The following 8 films with (11-20) faces are listed with their electron affinity, ionisation energy and band gap, as calculated in GPAW 26.7.0 with HSE06@PBE. All crystal structures come from a prior relaxation with PBE.

| crystal | crystal structure | film | electron affinity (eV) | ionisation energy (eV) | band gap (eV) |
|---|---|---|---|---|---|
| ZnO(11-20) | wurtzite | 4.9 Å | 4.26 | 7.51 | 3.25 |
| AlIn2AsP2(11-20) | P3m1 | 10.4 Å | 3.96 | 5.68 | 1.72 |
| Mg2SeS(11-20) | P3m1 | 12.5 Å | 3.08 | 6.98 | 3.90 |
| BaMgC2O6(11-20) | R-3m | 10.2 Å | 2.04 | 7.87 | 5.83 |
| KBiS2(11-20) | R-3m | 4.2 Å | 1.99 | 5.08 | 3.09 |
| Y2SO2(11-20) | P-3m1 | 5.7 Å | 1.79 | 5.02 | 3.23 |
| CsMgCl3(11-20) | P6_3/mmc | 7.5 Å | 1.78 | 7.80 | 6.02 |
| Y2O3(11-20) | P-3m1 | 11.0 Å | 1.31 | 5.54 | 4.23 |

Band gap and ionisation energy tend to rise together: where band gap is larger, ionisation energy is mostly higher. Against the tendency: band gap 3.23 eV for Y2SO2(11-20) and 1.72 eV for AlIn2AsP2(11-20), ionisation energy 5.02 eV and 5.68 eV. The ionisation energy of Y2SO2(11-20) is thus lower despite its larger band gap. The band gap of ZnO(11-20) (3.25 eV) is close to that of Y2SO2(11-20) (3.23 eV). Their ionisation energies differ clearly: 7.51 eV against 5.02 eV. Mean band gap: 5.25 eV for the 3 crystals that contain magnesium, 3.10 eV for the rest.